**Table of band gap and effective electron mass for crystals of three elements**

For 7 crystals of three elements, band gap and effective electron mass were calculated with PBE in CP2K 2026.2 and are given in the table. The structures used here came from an earlier relaxation with PBEsol. The mean atomic mass was derived from the formula alone.

| crystal | mean atomic mass (u) | band gap (eV) | electron mass (mₑ) |
|---|---|---|---|
| Sr3GeSe4 (Pm-3m) | 81 | 1.048 | 0.152 |
| Ge5SnN8 (R-3m) | 42 | 1.383 | 0.171 |
| MgZn6O7 (C2/m) | 38 | 1.240 | 0.208 |
| HfGe3O8 (Immm) | 44 | 1.636 | 0.268 |
| Si6GeC7 (R3m) | 23 | 1.765 | 0.409 |
| LaGaO3 (R-3c) | 51 | 3.683 | 0.493 |
| Na5Li3F8 (I4/mmm) | 18 | 6.893 | 0.632 |

At the top of the range in band gap stood Na5Li3F8 with 6.893 eV, and at the bottom Sr3GeSe4 with 1.048 eV. A tendency showed between effective electron mass and band gap: the two mostly rose together. The comparison of MgZn6O7 with Ge5SnN8 ran the other way. With 0.208 mₑ against 0.171 mₑ, MgZn6O7 had the larger effective electron mass, yet its band gap of 1.240 eV was smaller than the 1.383 eV of Ge5SnN8. A mean band gap of 1.458 eV was found for the 4 crystals that contain germanium, and of 3.939 eV for the others.